Crystals of space group P-3m1 and their effective electron mass and effective hole mass

For 14 crystals of space group P-3m1, the effective electron mass and effective hole mass were calculated with PBE using CP2K 2026.2 and are given below. Relaxation of the crystal structures had been carried out with PBEsol before these calculations. The mean atomic mass listed in the table is obtained from the formula alone.

| crystal | mean atomic mass (u) | electron mass (mₑ) | hole mass (mₑ) |
|---|---|---|---|
| NaLiS2 | 24 | 0.51 | 1.485 |
| Li2AuCl3 | 53 | 0.48 | 1.218 |
| Ba3ZrHf2O9 | 67 | 0.46 | 1.138 |
| Ba3ZrSn2O9 | 59 | 0.32 | 1.102 |
| Hf2GeO6 | 58 | 0.89 | 1.021 |
| Sc2O3 | 28 | 0.92 | 0.813 |
| K9Te3HF2 | 52 | 0.44 | 0.802 |
| Hf2TiO6 | 56 | 1.99 | 0.728 |
| In2AuCl3 | 89 | 0.31 | 0.572 |
| YInN2 | 58 | 0.31 | 0.442 |
| YGaN2 | 47 | 0.24 | 0.442 |
| ScIn2N3 | 53 | 0.16 | 0.411 |
| Sc5InN6 | 35 | 0.35 | 0.389 |
| CaZn2As2 | 64 | 0.19 | 0.145 |

Among the crystals listed, NaLiS2 has the largest effective hole mass, at 1.485 mₑ, and CaZn2As2 the smallest, at 0.145 mₑ. In most cases, the effective hole mass is larger where the effective electron mass is larger.

The tendency is not followed by Hf2TiO6 and Ba3ZrHf2O9. Although the effective electron mass of Hf2TiO6 is larger (1.99 mₑ against 0.46 mₑ), its effective hole mass is smaller than that of Ba3ZrHf2O9 (0.728 mₑ against 1.138 mₑ). Averaged over the 4 crystals that contain nitrogen, the effective hole mass is 0.421 mₑ, compared with 0.902 mₑ for the rest of the table.